### Computed minimum direct gap and effective electron mass for crystals that contain titanium

Calculation setup: LDA+U, code SIESTA 5.4.2. The table gives minimum direct gap and effective electron mass for 9 crystals that contain titanium. Structures were not relaxed at this level but taken from a PBEsol relaxation.

| crystal | minimum direct gap (eV) | electron mass (mₑ) |
|---|---|---|
| Ti2SnPb3O9 (Pmm2) | 1.915 | 0.60 |
| BaSr2Ti3O9 (P-3m1) | 2.446 | 0.60 |
| HfTi2Pb3O9 (Pmm2) | 2.747 | 0.31 |
| ZrTiO4 (I4_1md) | 2.755 | 1.05 |
| TiSnPb2O6 (Pmm2) | 1.931 | 0.53 |
| TiO2 (P3_221) | 3.892 | 1.40 |
| Mg2TiSnO6 (R3) | 3.307 | 0.65 |
| Ca2TiSnO6 (Pmm2) | 3.403 | 0.63 |
| Sr2HfTiO6 (I4/m) | 3.023 | 0.75 |

In most cases, the crystal with the larger effective electron mass also has the larger minimum direct gap. Compare ZrTiO4 with Ca2TiSnO6: effective electron mass 1.05 mₑ against 0.63 mₑ, so ZrTiO4 has the larger effective electron mass. Its minimum direct gap, 2.755 eV, is still smaller than the 3.403 eV of Ca2TiSnO6. A further exception is Ti2SnPb3O9 against HfTi2Pb3O9. Ti2SnPb3O9 has 0.60 mₑ for effective electron mass and HfTi2Pb3O9 has 0.31 mₑ, so Ti2SnPb3O9 has the larger effective electron mass, while the minimum direct gap of Ti2SnPb3O9 (1.915 eV) is smaller than that of HfTi2Pb3O9 (2.747 eV). Effective electron mass ranges from 0.31 mₑ for HfTi2Pb3O9 to 1.40 mₑ for TiO2.